Computed values: mean nearest-neighbour distance, density, density of states near the Fermi level and band gap of crystals of space group Imma

Here we look at 16 crystals of space group Imma. For each one, the table gives the mean nearest-neighbour distance, density, density of states near the Fermi level and band gap as calculated with r2SCAN using the unnamed code.

\begin{tabular}{lrrrr}
\hline
crystal & mean nearest-neighbour distance (Å) & density (g/cm³) & DOS within 0.2 eV of the Fermi level (states/eV per atom) & band gap (eV) \\
\hline
TiAlCu & 2.61 & 5.293 & 0.480 & 0.00 \\
SrRuO3 & 2.08 & 6.477 & 0.240 & 0.00 \\
YCu2 & 2.63 & 6.778 & 0.620 & 0.00 \\
TiMoN & 2.04 & 7.289 & 0.576 & 0.00 \\
TiCoCu & 2.48 & 7.546 & 0.875 & 0.00 \\
AlCuMo & 2.53 & 7.674 & 0.408 & 0.00 \\
KHg2 & 3.23 & 7.728 & 0.505 & 0.00 \\
VMoN & 2.02 & 7.974 & 0.457 & 0.00 \\
LaAg2 & 2.95 & 8.063 & 0.789 & 0.00 \\
NbCoCu & 2.53 & 8.942 & 0.929 & 0.00 \\
NbCoRu & 2.57 & 10.055 & 1.308 & 0.00 \\
TaAlCu & 2.60 & 10.496 & 0.484 & 0.00 \\
AlCuW & 2.53 & 11.391 & 0.287 & 0.00 \\
TaCoCu & 2.51 & 13.077 & 1.151 & 0.00 \\
WMoN & 2.12 & 13.408 & 0.487 & 0.00 \\
WMo & 2.74 & 14.725 & 0.474 & 0.00 \\
\hline
\end{tabular}

It is worth checking whether density of states near the Fermi level and mean nearest-neighbour distance are related. For these crystals, no clear link can be seen.